Computed band gap and minimum optical phonon frequency of selected crystals of space group C222_1

The following 11 crystals of space group C222_1 were calculated with r2SCAN, using the unnamed code. For each crystal the table shows the band gap and minimum optical phonon frequency.

| crystal | band gap (eV) | min. optical phonon at Γ (cm⁻¹) |
|---|---|---|
| SnO2 | 2.81 | -61.67 |
| SiS2 | 3.05 | -44.68 |
| Se2C | 1.00 | -42.25 |
| GeSe2 | 1.50 | -32.56 |
| SiSe2 | 2.29 | -30.47 |
| SnSe2 | 1.25 | -27.64 |
| SiO2 | 6.33 | 51.06 |
| AlGa2Sb2As | 0.79 | 61.15 |
| SiGeO4 | 5.20 | 64.02 |
| AlGa2AsP2 | 1.78 | 93.37 |
| AlGa2AsN2 | 1.34 | 123.44 |

Of all the crystals listed, AlGa2AsN2 has the highest minimum optical phonon frequency, at 123.44 cm⁻¹. The lowest value belongs to SnO2, at -61.67 cm⁻¹. For this set of crystals, the band gap does not follow the minimum optical phonon frequency in any obvious way. The series SiSe2 -30.47 cm⁻¹, GeSe2 -32.56 cm⁻¹, SnSe2 -27.64 cm⁻¹ replaces one element by the next one down its group each time. The minimum optical phonon frequency does not follow a steady trend along it. The mean minimum optical phonon frequency is 92.65 cm⁻¹ for the 3 crystals that contain gallium and -15.52 cm⁻¹ for all others.

The phonon table uses negative numbers to denote imaginary frequencies. Where one occurs, the conclusion is that the structure is not stable in the form given.